# The density, mean nearest-neighbour distance and formation energy of crystals that contain gallium

Using LDA calculations run in SIESTA 5.4.2, the density, mean nearest-neighbour distance and formation energy were determined for 12 crystals that contain gallium. The results are shown below.

| crystal | density (g/cm³) | mean nearest-neighbour distance (Å) | formation energy (eV/atom) |
|---|---|---|---|
| AlGaSbP (Pmm2) | 4.312 | 2.453 | -0.250 |
| GaCCl (P-3m1) | 4.436 | 1.997 | -0.205 |
| GaIn2AsP2 (P3m1) | 4.998 | 2.460 | -0.223 |
| GaSe (R3m) | 5.184 | 2.438 | -0.567 |
| AlGa3In2As6 (P31m) | 5.229 | 2.468 | -0.305 |
| AlGa4As3N2 (R3m) | 5.313 | 2.163 | -0.350 |
| MnGaSe2Br (P2/m) | 5.344 | 2.522 | -0.289 |
| AlGa5Sb4As2 (Cm) | 5.353 | 2.524 | -0.188 |
| ScGa3O6 (Cm) | 5.643 | 1.913 | -2.610 |
| GaAgTeSe (R3m) | 6.540 | 2.546 | 0.019 |
| Mg2GaIn2Hg (Pm) | 7.306 | 2.877 | -0.154 |
| GaAgTeSe (Cm) | 7.328 | 2.647 | -0.101 |

Sorting the crystals by formation energy reveals a general tendency for the mean nearest-neighbour distance to be larger where the formation energy is higher. The trend does not hold for every pair. For GaCCl the formation energy is -0.205 eV/atom, higher than the -0.305 eV/atom of AlGa3In2As6, but the mean nearest-neighbour distance of GaCCl is 1.997 Å, which is smaller than the 2.468 Å found for AlGa3In2As6. The two ends of the range in formation energy are marked by GaAgTeSe (R3m), with 0.019 eV/atom, and by ScGa3O6, with -2.610 eV/atom.